The table below lists the mean nearest-neighbour distance, ionisation energy and band gap of 15 films with (001) faces that contain oxygen, as calculated with PBEsol in SIESTA 5.4.2.

| crystal | crystal structure | film | mean nearest-neighbour distance (Å) | ionisation energy (eV) | band gap (eV) |
|---|---|---|---|---|---|
| NaIO4(001) | I4_1/a | 11.7 Å | 1.94 | 7.9 | 1.576 |
| CsReO4(001) | I4_1/amd | 14.7 Å | 1.96 | 7.1 | 4.090 |
| CsClO4(001) | F-43m | 4.0 Å | 1.78 | 6.7 | 5.828 |
| LaNbO4(001) | I4_1/a | 8.8 Å | 1.96 | 6.7 | 3.747 |
| ScTaO4(001) | P2/c | 5.1 Å | 1.89 | 6.7 | 2.909 |
| ZrHfO4(001) | P2_1/c | 10.8 Å | 2.01 | 6.5 | 3.548 |
| SnO2(001) | rutile | 8.0 Å | 2.04 | 6.4 | 0.274 |
| Ta2O5(001) | C2/m | 13.8 Å | 1.89 | 6.3 | 1.950 |
| LiGaO2(001) | I4_1/amd | 10.7 Å | 1.98 | 5.7 | 1.380 |
| BaLaScHfO6(001) | – | 9 Å, Sc at the surface | 2.11 | 5.6 | 3.638 |
| ZnO(001) | rock salt | 8.5 Å | 2.12 | 5.1 | 1.054 |
| BaLaHfBiO6(001) | – | 9 Å, Bi at the surface | 2.17 | 5.0 | 2.605 |
| BaLaYHfO6(001) | – | 9 Å, Y at the surface | 2.16 | 4.6 | 3.594 |
| SrNiO2(001) | Cmcm | 7.4 Å | 2.01 | 3.0 | 0.163 |
| Ba2TiO4(001) | I4/mmm | 20.2 Å | 2.19 | 2.8 | 1.757 |

- The extremes of the mean nearest-neighbour distance in this set are Ba2TiO4(001), at 2.19 Å, and CsClO4(001), at 1.78 Å, the former being the largest and the latter the smallest.
- As a rule, those crystals whose mean nearest-neighbour distance is larger have an ionisation energy that is lower.
- Not every pair follows the trend. NaIO4(001), whose mean nearest-neighbour distance is larger than that of CsClO4(001) (1.94 Å versus 1.78 Å), has an ionisation energy of 7.9 eV, which is higher than the 6.7 eV found for CsClO4(001).